Volume per atom and Debye temperature of crystals that contain tin

We calculated the volume per atom and Debye temperature of 8 crystals that contain tin with MACE-MPA-0, using MACE 0.3.16, and collect the values below.

| crystal | structure | volume per atom (Å³) | elastic Debye temperature (K) |
|---|---|---|---|
| HfAl2SnO6 | P4/mmm | 10.362 | 603.7 |
| SiGeSn2O8 | Imm2 | 10.730 | 595.4 |
| CaSnO3 | R-3 | 13.852 | 463.4 |
| Si4GeSnC2 | I-4 | 16.102 | 336.1 |
| ZnCdSn2O4 | Pm | 16.355 | 209.3 |
| CuPdSn2 | P-3m1 | 20.084 | 200.4 |
| MgSnTeS | P4/mmm | 26.035 | 246.9 |
| CsSnBr3 | cubic perovskite | 40.758 | 147.3 |

In most pairs of crystals, the one with the larger volume per atom has the lower Debye temperature. An exception appears between MgSnTeS (volume per atom 26.035 Å³, Debye temperature 246.9 K) and ZnCdSn2O4 (volume per atom 16.355 Å³, Debye temperature 209.3 K). The volume per atom is larger for MgSnTeS, but its Debye temperature is higher.